Calculated maximum atomic spin moments of crystals that contain tin

For 8 crystals that contain tin, we calculated the maximum atomic spin moments with LDA in Quantum ESPRESSO 7.5, and the results are collected in the table below. Prior to these calculations, all structures were relaxed with PBE+D3(BJ). Unlike the other columns, the mean atomic mass is obtained from the formula rather than from the calculations.

```
crystal      structure  max. spin moment of an atom (μB)  mean atomic mass (u)
Zr2VSnSe8        P-3m1                              0.00                 81.99
VMo2SnS8         P-6m2                              0.02                 51.50
VSnS4            P-3m1                              0.98                 49.65
NbVSn2S8          P2/m                              1.10                 53.15
VSnSe4           P-3m1                              1.14                 80.92
Hf2VSnSe8        P-3m1                              1.18                 96.53
VSn2Te3SeS2       P3m1                              1.19                 90.47
NbVSn2Te8         P2/m                              1.44                116.84
```

Of all entries, NbVSn2Te8 has the largest maximum atomic spin moment (1.44 μB) and Zr2VSnSe8 the smallest (0.00 μB). There is a clear tendency for the mean atomic mass to be higher in crystals whose maximum atomic spin moment is larger. One departure from this trend involves VSnS4 and Zr2VSnSe8: although the maximum atomic spin moment of VSnS4 is larger (0.98 μB versus 0.00 μB), its mean atomic mass, 49.65 u, is lower than that of Zr2VSnSe8, 81.99 u.